Crystals of three elements: calculated volume per atom, shear modulus and Debye temperature

The volume per atom, shear modulus and Debye temperature of 19 crystals of three elements are listed in the table below. All values were calculated at the SevenNet-0 level with SevenNet.

\begin{tabular}{lrrrr}
\hline
crystal & structure & volume per atom (Å³) & shear modulus (GPa) & elastic Debye temperature (K) \\
\hline
ScAl3O6 & R3 & 9.451 & 106.72 & 820.5 \\
MgSiN2 & I-42d & 10.808 & 87.01 & 796.8 \\
ReW2Mo & Ama2 & 16.024 & 82.31 & 295.2 \\
TaHgO3 & cubic perovskite & 13.052 & 61.27 & 336.3 \\
Cu2PtRh & C2/m & 13.653 & 56.01 & 292.4 \\
HfNbFe4 & F-43m & 13.807 & 51.25 & 317.0 \\
TaSiC2 & P-4m2 & 12.284 & 50.49 & 367.4 \\
Al4AsP3 & P-43m & 21.456 & 33.78 & 427.4 \\
Zn4SO3 & P-43m & 14.115 & 33.16 & 356.2 \\
MgSiO3 & Ibam & 14.386 & 32.75 & 518.9 \\
LiZnF3 & Pnma & 10.788 & 30.77 & 419.3 \\
Ga7As2P5 & R3m & 21.585 & 28.88 & 308.2 \\
ThCo2Ge2 & P4/nmm & 16.684 & 26.95 & 218.4 \\
CsNbSe3 & cubic perovskite & 28.332 & 22.12 & 221.1 \\
Al3GaH12 & R-3m & 11.796 & 20.45 & 545.0 \\
CsGaCl3 & cubic perovskite & 28.444 & 13.72 & 212.0 \\
ZnCuSe2 & R3m & 22.370 & 12.49 & 183.3 \\
MgGa2Te4 & I-4 & 33.187 & 10.22 & 150.7 \\
Rb2Co3S4 & Fmmm & 21.199 & 9.77 & 184.7 \\
\hline
\end{tabular}

A higher Debye temperature is generally accompanied by a smaller volume per atom, although the trend is not strict. Contrary to this tendency, Al4AsP3 has a higher Debye temperature than Cu2PtRh (427.4 K against 292.4 K), while its volume per atom is larger (21.456 Å³ against 13.653 Å³). Among the crystals considered, MgGa2Te4 has the largest volume per atom, at 33.187 Å³, while the smallest volume per atom, 9.451 Å³, is obtained for ScAl3O6.